Mean nearest-neighbour distance and formation energy computed for a set of crystals that contain nitrogen

We report the mean nearest-neighbour distance and formation energy of 17 crystals that contain nitrogen. All values were computed with WC in GPAW 26.7.0.

| crystal | structure | mean nearest-neighbour distance (Å) | formation energy (eV/atom) |
|---|---|---|---|
| Si5PbN8 | F-43m | 1.8694 | -0.6356 |
| HfTiN2 | P4/mmm | 2.1905 | -1.8471 |
| Al2InSi3C3N3 | P31m | 1.8691 | -0.5951 |
| YGa2N3 | P-3m1 | 2.2057 | -0.6223 |
| Si3N4 | I-43d | 1.7520 | -1.0800 |
| NaN3 | R-3m | 1.5099 | -0.1303 |
| YAlGa2N4 | P-42m | 1.9790 | -0.8607 |
| Ca2MgAsN | P4/mmm | 2.4204 | -1.0428 |
| Ca2MgSbN | P4/mmm | 2.4815 | -1.0130 |
| YInN2 | R-3m | 2.3719 | -0.8565 |
| Hf3N4 | Fd-3m | 2.1071 | -1.6870 |
| TiTa2CN2 | P-6m2 | 2.1955 | -1.0444 |
| YAlN2 | R-3m | 2.2018 | -1.3852 |
| VN | NiAs type | 2.0562 | -1.1976 |
| ZrInN2 | P4/nmm | 2.2757 | -0.8032 |
| Sc2GaInN4 | P-42m | 2.0448 | -0.9280 |
| NaCNO | R3m | 1.5110 | -0.9512 |

The table gives no clear link between the formation energy and the mean nearest-neighbour distance. Among these crystals, the mean nearest-neighbour distance is largest for Ca2MgSbN (2.4815 Å). It is smallest for NaN3 (1.5099 Å).